## Results for crystals that contain germanium: mean nearest-neighbour distance and band gap

For 10 crystals that contain germanium, the table gives the mean nearest-neighbour distance and band gap as we calculate them with rVV10, using the unnamed code. The results say nothing about whether all of these crystals can be made. Some of them exist only on paper.

<table>
<tr><th>crystal</th><th>structure</th><th>mean nearest-neighbour distance (Å)</th><th>band gap (eV)</th></tr>
<tr><td>ZnGeSe2</td><td>P4mm</td><td>2.61</td><td>0.0</td></tr>
<tr><td>Ge2Te</td><td>P2_1/m</td><td>2.58</td><td>0.0</td></tr>
<tr><td>GeSb2S4</td><td>I-4m2</td><td>2.75</td><td>0.0</td></tr>
<tr><td>GaGeTe3</td><td>P-31m</td><td>2.66</td><td>0.0</td></tr>
<tr><td>GeTe</td><td>NiAs type</td><td>3.07</td><td>0.0</td></tr>
<tr><td>Ge3SnTe2Se2</td><td>Pm</td><td>2.74</td><td>0.5</td></tr>
<tr><td>Ge2Sn2Se3S</td><td>Pm</td><td>2.64</td><td>0.8</td></tr>
<tr><td>GeSnS2</td><td>Pmn2_1</td><td>2.58</td><td>0.9</td></tr>
<tr><td>HfTi2Ge3O9</td><td>P4mm</td><td>1.97</td><td>1.5</td></tr>
<tr><td>Ge4NClF4</td><td>Cm</td><td>2.00</td><td>2.5</td></tr>
</table>

For the remaining crystals the mean band gap is 0.9 eV, while for the 4 that contain tellurium it is 0.1 eV. The mean nearest-neighbour distance tends to fall as the band gap rises: where the band gap is larger, the mean nearest-neighbour distance is mostly smaller. Ge3SnTe2Se2 and ZnGeSe2 go against this tendency. The band gap of Ge3SnTe2Se2 is larger (0.5 eV against 0.0 eV), yet its mean nearest-neighbour distance is larger (2.74 Å against 2.61 Å).